### Computed layer spacing and density of states near the Fermi level for sheets that contain tellurium

We calculated the layer spacing and density of states near the Fermi level of 9 sheets that contain tellurium with PBE+D3(BJ), running the calculations in GPAW 26.7.0. The table gathers the results.

\begin{tabular}{lrrr}
\hline
crystal & form & layer spacing (Å) & DOS within 0.2 eV of the Fermi level (states/eV per atom) \\
\hline
VTeSe & 2 layers & 6.2635 & 0.54 \\
TaTeS & parallel, S over Ta & 6.3942 & 0.75 \\
VTe2 & 5 layers & 6.4058 & 0.66 \\
Pt2TeS & 4 layers & 6.4163 & 0.52 \\
PtTe & 3 layers & 6.5369 & 0.48 \\
ZrTe2 & 2 layers & 6.5855 & 0.32 \\
B2TeS2 & turned 180°, S over B & 9.6236 & 0.30 \\
Ge2P2Te & 3 layers & 10.1028 & 0.42 \\
LaLuTe6 & 2 layers & 12.7677 & 0.24 \\
\hline
\end{tabular}

Sort the rows by layer spacing and the density of states near the Fermi level mostly drops as you go, so a larger layer spacing usually means a lower density of states near the Fermi level. Not every pair follows this rule. TaTeS has a larger layer spacing than VTeSe (6.3942 Å against 6.2635 Å), yet its density of states near the Fermi level is higher: 0.75 states/eV per atom against 0.54 states/eV per atom.